Crystals of space group P-4m2: elastic constant C33, elastic constant C13 and density

The values in this table are calculated elastic constant C33, elastic constant C13 and density for 15 crystals of space group P-4m2, obtained with MACE-MPA-0 as implemented in MACE 0.3.16.

| crystal | C33 (GPa) | C13 (GPa) | density (g/cm³) |
|---|---|---|---|
| Mn2Ni3Ag3 | 168.75 | 102.99 | 8.80 |
| WSiC2 | 323.60 | 156.92 | 8.45 |
| Si2GeSn | 101.58 | 55.94 | 4.19 |
| RbMgScN2 | 65.51 | 8.53 | 2.95 |
| FeCo2Ni4Pd | 278.16 | 155.57 | 9.12 |
| Mn2Co3Pd3 | 222.81 | 130.32 | 9.33 |
| Mg3Cu8Pd | 140.88 | 71.62 | 6.73 |
| Fe2Co2Ni7Cu | 281.18 | 153.61 | 8.70 |
| MgFeTe2 | 51.77 | 34.53 | 4.44 |
| ZnGeP2 | 102.87 | 56.65 | 4.03 |
| HgPbS2 | 40.90 | 31.43 | 6.20 |
| RbScZnN2 | 86.99 | 12.12 | 3.81 |
| Al2Ga2Sb3P | 88.00 | 47.83 | 4.47 |
| AlInB2N4 | 352.23 | 162.81 | 4.98 |
| Mn2TeSe | 57.87 | 35.42 | 4.44 |

The highest density in the table belongs to Mn2Co3Pd3, at 9.33 g/cm³, and the lowest to RbMgScN2, at 2.95 g/cm³. A higher elastic constant C13 is, as a rule, accompanied by a higher density. The tendency does not hold for ZnGeP2 and HgPbS2. Although the elastic constant C13 of ZnGeP2, 56.65 GPa, is higher than that of HgPbS2, 31.43 GPa, its density of 4.03 g/cm³ is lower than the 6.20 g/cm³ of HgPbS2. The 3 crystals that contain cobalt have a mean density of 9.05 g/cm³, the others one of 5.29 g/cm³.